The table below lists the ionisation energy, electron affinity and band gap of 9 films with (010) faces, which we calculate with revPBE+D3(BJ) in VASP. A relaxation with PBEsol provides the crystal structures for these calculations.

```
crystal        crystal structure                     film  ionisation energy (eV)  electron affinity (eV)  band gap (eV)
Sr2Cl3F(010)                   –   13 Å, F at the surface                   6.345                   1.250            5.1
SrCl2(010)                     –  13 Å, Cl at the surface                   7.440                   2.104            5.3
Sr2BrCl3(010)                  –  13 Å, Br at the surface                   7.091                   2.290            4.8
Sr2ICl3(010)                   –   13 Å, I at the surface                   6.578                   2.442            4.1
ZnCd3Te4(010)                 Cm                   11.3 Å                   5.206                   3.487            1.7
CaCdS2O8(010)               Amm2                   10.4 Å                   7.414                   3.615            3.8
Al5As3P2(010)                 Cm                    4.0 Å                   5.694                   3.639            2.1
In3Sb2P(010)                Imm2                   20.1 Å                   4.442                   4.141            0.3
LiAsSe2(010)                  Cc                   10.8 Å                   5.055                   4.233            0.8
```

Most crystals that have a higher ionisation energy also show a larger band gap. One departure is seen for CaCdS2O8(010), whose ionisation energy of 7.414 eV is higher than the 6.345 eV of Sr2Cl3F(010), while its band gap of 3.8 eV is smaller than the 5.1 eV of Sr2Cl3F(010). Averaging the ionisation energy gives 6.864 eV over the 4 crystals that contain chlorine and 5.562 eV over the others.